For 8 crystals of space group Amm2 that contain oxygen, the table gives the band gap and lattice parameter b as we calculate them with LAK, using VASP 6.6.1.

```
crystal        band gap (eV)  b (Å)
Ba2ZrTiO6                3.2  5.921
Ba2HfTiO6                3.1  5.876
SnPbBiSbCl2O4            2.7  5.589
SnPbO3                   2.1  5.818
HfTiPb2O6                3.2  5.801
BaTiO3                   2.6  5.779
KScZr2O6                 4.0  5.752
HfTiSn2O6                2.2  5.823
```

The lattice parameter b ranges from 5.589 Å for SnPbBiSbCl2O4 to 5.921 Å for Ba2ZrTiO6. In this table, lattice parameter b and band gap show no clear relation. The mean lattice parameter b comes to 5.840 Å for the 5 crystals that contain titanium and to 5.720 Å for the others.